# Comparing crystals of four elements by band gap and effective electron mass

Below you will find 10 crystals of four elements. Their band gap and effective electron mass were calculated with GLLB-SC, and GPAW 26.7.0 was the program used. For the geometry, the structures were taken as relaxed earlier with rev-vdW-DF2. Only the mean atomic mass is not calculated here. It is simply derived from the formula of each crystal.

| crystal | structure | band gap (eV) | mean atomic mass (u) | electron mass (mₑ) |
|---|---|---|---|---|
| Sn2BiSb3Te8 | Pm | 0.419 | 130.9 | 0.12 |
| GeBiSbTe4 | R3m | 0.718 | 130.5 | 0.14 |
| SiSnTe2F2 | Pmn2_1 | 1.087 | 73.3 | 0.45 |
| WMoTe3Se | Pm | 1.127 | 123.6 | 0.55 |
| Mo4TeSe4S3 | Pm | 1.059 | 77.0 | 0.66 |
| WMo3Te6Se2 | Pmm2 | 0.951 | 116.3 | 0.66 |
| WMo3Te3Se5 | P3m1 | 0.652 | 104.1 | 0.70 |
| MoSiN2Cl4 | Amm2 | 3.136 | 36.7 | 1.52 |
| MoSiH4N2 | Amm2 | 2.506 | 19.5 | 1.80 |
| CdMoTeO6 | P-42_1m | 4.717 | 48.0 | 1.84 |

Looking down the column, CdMoTeO6 has the largest band gap in the table (4.717 eV), while Sn2BiSb3Te8 has the smallest (0.419 eV). One trend stands out: when the mean atomic mass is higher, the band gap is in most cases smaller. Not every pair follows it. Compare WMoTe3Se and Mo4TeSe4S3: the mean atomic mass of WMoTe3Se is 123.6 u, that of Mo4TeSe4S3 is 77.0 u, but for the band gap we find 1.127 eV for WMoTe3Se and 1.059 eV for Mo4TeSe4S3, so the band gap of WMoTe3Se is larger. Splitting the table into two groups helps. Those that contain molybdenum, 7 crystals in all, average 2.021 eV in band gap, compared with 0.741 eV for the rest.